We calculated the band gap and effective electron mass of 8 crystals that contain oxygen with BLYP in Quantum ESPRESSO 7.5 and give the results in the table. Before these calculations, the structures had been relaxed with PBE. Measured band gaps are usually larger than those calculated with BLYP.

| crystal | band gap (eV) | electron mass (mₑ) |
|---|---|---|
| ZrO2 (P4_2/nmc) | 4.063 | 0.840 |
| YAlSi2O7 (C2/m) | 4.702 | 0.540 |
| LuYSi2O7 (C2/m) | 4.962 | 0.514 |
| Lu2SiGeO7 (Pm) | 4.072 | 0.490 |
| YAlO3 (cubic perovskite) | 2.969 | 0.486 |
| SiGeO4 (F-43m) | 4.112 | 0.486 |
| GeSnO4 (F-43m) | 1.791 | 0.275 |
| Ga2O3 (C2/m) | 2.074 | 0.228 |

Of the crystals in the table, LuYSi2O7 has the largest band gap, 4.962 eV, and GeSnO4 the smallest, 1.791 eV. Crystals with a larger effective electron mass mostly have a larger band gap as well, though not in every case. This does not hold for ZrO2 against LuYSi2O7. With 0.840 mₑ its effective electron mass is larger than the 0.514 mₑ of LuYSi2O7, but its band gap is smaller: 4.063 eV compared with 4.962 eV.